Runs in VASP with PBE gave the outward shift of the neighbours and maximum shift of a host atom of the 6 point defects in crystals that contain antimony listed in the table.

\begin{tabular}{lrrrr}
\hline
crystal & crystal structure & defect & mean outward shift of neighbours (Å) & max. shift of a host atom (Å) \\
\hline
GaIn2SbAs2 & P3m1 & As-on-Ga antisite, cell of 24 atoms & 0.1 & 0.11 \\
Al2In3Sb3As2 & R3m & As vacancy (next to 1 Al and 3 In), cell of 29 atoms & -0.3 & 0.45 \\
Cu2Sb & P4/nmm & Cu-on-Sb antisite, cell of 24 atoms & -0.1 & 0.14 \\
AlSb & Cmc2\_1 & Al-on-Sb antisite, −1\% biaxial strain in the (10-10) plane, cell of 32 atoms & -0.1 & 0.13 \\
Al2GaSb3 & P3m1 & Sb vacancy (next to 1 Al and 3 Ga), cell of 23 atoms & -0.2 & 0.76 \\
AlInSbAs & R3m & Al-on-In antisite, cell of 28 atoms & -0.1 & 0.15 \\
\hline
\end{tabular}

The table showed a tendency for the outward shift of the neighbours to be smaller in crystals whose maximum shift of a host atom was larger. Against this tendency, the outward shift of the neighbours of the Sb vacancy in Al2GaSb3 (−0.2 Å) was larger than that of the As vacancy in Al2In3Sb3As2 (−0.3 Å), even though the Sb vacancy in Al2GaSb3 had the larger maximum shift of a host atom (0.76 Å against 0.45 Å).